The table lists the volume per atom and density of 11 crystals of the CsCl type, calculated with RPBE+D4 in VASP. The mean atomic mass in the table is determined by the composition alone and is not an output of the calculations.

| crystal | volume per atom (Å³) | mean atomic mass (u) | density (g/cm³) |
|---|---|---|---|
| AlRu | 13.1 | 64.0 | 8.1 |
| SnTe | 26.9 | 123.2 | 7.6 |
| InPd | 17.5 | 110.6 | 10.5 |
| PbTe | 32.5 | 167.4 | 8.6 |
| AlNi | 11.6 | 42.8 | 6.1 |
| PbS | 23.4 | 119.6 | 8.5 |
| GaF | 17.3 | 44.4 | 4.3 |
| TiCo | 13.0 | 53.4 | 6.8 |
| LiF | 8.4 | 13.0 | 2.6 |
| PbSe | 25.7 | 143.1 | 9.2 |
| WS | 13.1 | 108.0 | 13.7 |

In general, the mean atomic mass is higher where the volume per atom is larger. Compared with AlRu, GaF has a larger volume per atom (17.3 Å³ against 13.1 Å³) and nevertheless a lower mean atomic mass (44.4 u against 64.0 u). Of the crystals in the table, PbTe has the largest volume per atom (32.5 Å³) and LiF the smallest volume per atom (8.4 Å³).